### Density of states near the Fermi level and volume per atom of crystals that contain carbon

In this exercise we look at 13 crystals that contain carbon. Their density of states near the Fermi level and volume per atom were calculated with r2SCAN+rVV10, using VASP, and are listed in the table.

```
crystal        structure  DOS within 0.2 eV of the Fermi level (states/eV per atom)  volume per atom (Å³)
HfTaC2            P4/mmm                                                      0.249                  11.7
SiSnC2               R3m                                                      0.072                  13.6
Cd2C        antifluorite                                                      0.095                  16.4
TaC            rock salt                                                      0.298                  11.1
GeSn3C4             Pmm2                                                      0.259                  15.6
CO2             fluorite                                                      0.629                   7.3
Ge3C                Imm2                                                      0.063                  16.9
ZrHfC2            P4/mmm                                                      0.121                  12.7
ZrHf3Al2C2          P3m1                                                      0.292                  16.6
TiSiC2              Pmm2                                                      0.343                  11.2
Mo3C2             P4/mbm                                                      0.615                  11.0
ZrSi4Ge2C3           R3m                                                      0.275                  14.1
HfTiC2            P4/mmm                                                      0.125                  11.4
```

At the top of the range of density of states near the Fermi level is CO2 with 0.629 states/eV per atom. At the bottom is Ge3C with 0.063 states/eV per atom. A higher density of states near the Fermi level mostly goes with a smaller volume per atom in this table. Compare ZrHf3Al2C2 with ZrHfC2. The density of states near the Fermi level of ZrHf3Al2C2 is higher (0.292 states/eV per atom against 0.121 states/eV per atom), while its volume per atom is larger (16.6 Å³ against 12.7 Å³).